**Work function, density of states near the Fermi level, surface energy and mean nearest-neighbour distance in a set of films that contain molybdenum**

The table below lists the work function, density of states near the Fermi level, surface energy and mean nearest-neighbour distance of 10 films that contain molybdenum, all calculated with PBEsol in Quantum ESPRESSO.

| crystal | crystal structure | film | work function (eV) | DOS within 0.2 eV of the Fermi level (states/eV per atom) | surface energy (J/m²) | mean nearest-neighbour distance (Å) |
|---|---|---|---|---|---|---|
| Ta2W2Mo(010) | Cm | 4.5 Å | 4.7 | 1.161 | 3.1 | 2.5957 |
| MoN(10-10) | NiAs type | 10.0 Å | 4.3 | 0.754 | 1.7 | 2.1104 |
| W5Mo2(110) | C2/m | 4.3 Å | 4.6 | 1.030 | 3.6 | 2.4841 |
| WMo2(001) | Fmmm | 13.3 Å | 4.7 | 0.753 | 3.2 | 2.6673 |
| ZrHfMo2C4(010) | C2/m | 7.9 Å | 3.7 | 0.532 | 3.1 | 2.1007 |
| W3Mo2(110) | C2/m | 8.4 Å | 4.3 | 0.745 | 3.6 | 2.5877 |
| TiMoC(11-20) | P3m1 | 4.5 Å | 3.6 | 0.826 | 3.3 | 2.0261 |
| NiMo2(101) | I4/mcm | 5.5 Å | 4.6 | 1.121 | 3.1 | 2.4209 |
| VMoN2(10-10) | P-3m1 | 4.8 Å | 4.7 | 0.530 | 2.3 | 2.0078 |
| MoB2(11-20) | R-3m | 7.5 Å | 4.9 | 0.442 | 3.4 | 1.8950 |

If we split the table, the 4 crystals that contain tungsten come to a mean surface energy of 3.4 J/m², compared with 2.8 J/m² for the others. The mean nearest-neighbour distance does not follow the surface energy in any obvious direction for this set.